# Table of electron affinity, band gap, ionisation energy and mean nearest-neighbour distance for single layers

The table below lists the calculated electron affinity, band gap, ionisation energy and mean nearest-neighbour distance of 10 single layers, obtained with PBE in the unnamed code.

```
crystal    electron affinity (eV)  band gap (eV)  ionisation energy (eV)  mean nearest-neighbour distance (Å)
InSbTe2Se                    4.89          0.156                   5.027                                2.882
Bi4Te3Se3                    4.78          0.869                   5.653                                2.981
MoSe2                        3.87          1.449                   5.319                                2.542
PbF4                         7.92          2.586                  10.505                                2.065
SiS2                         3.17          3.437                   6.611                                2.145
InCl3                        4.47          3.740                   8.210                                2.563
GaCl3                        4.12          3.878                   7.997                                2.400
MgZnCl4                      3.47          4.494                   7.962                                2.499
AlCl3                        2.45          5.509                   7.961                                2.345
AlF3                         2.24          8.389                  10.630                                1.839
```

Of all entries, PbF4 shows the largest electron affinity (7.92 eV), while AlF3 shows the smallest (2.24 eV). If the rows are compared pairwise, the one with the larger band gap usually has the smaller electron affinity. Against the tendency, PbF4 combines a larger band gap than Bi4Te3Se3 (2.586 eV against 0.869 eV) with an electron affinity that is larger (7.92 eV against 4.78 eV).